Each row of the table belongs to one of 10 films with (110) faces that contain oxygen and gives net spin moment per atom, surface energy and band gap, calculated with PBE in VASP.

| crystal | crystal structure | film | net moment per atom (μB) | surface energy (J/m²) | band gap (eV) |
|---|---|---|---|---|---|
| TiTaO4(110) | I4_1md | 4.8 Å | 0.2 | 0.960 | 0.0 |
| SrEuO2(110) | P4/mmm | 5.1 Å | 1.7 | 0.421 | 0.0 |
| MnO(110) | rock salt | 4.7 Å | 2.3 | 1.104 | 0.0 |
| Fe2NiNO(110) | I4mm | 7.9 Å | 1.5 | 0.843 | 0.0 |
| FeSbO4(110) | I4_1md | 4.7 Å | 0.8 | 0.858 | 0.0 |
| HfVO4(110) | I4_1md | 9.5 Å | 0.2 | 0.676 | 0.0 |
| VCrO4(110) | Cmcm | 13.9 Å | 0.5 | 1.317 | 0.2 |
| V2Mn2O7(110) | C2/m | 10.2 Å | 0.9 | 0.415 | 0.8 |
| NbCrO4(110) | I4_1md | 4.7 Å | 0.5 | 0.863 | 0.8 |
| GdVO4(110) | I4_1/amd | 7.7 Å | 1.2 | 0.680 | 2.6 |

In this table the net spin moment per atom and the surface energy show no clear relation.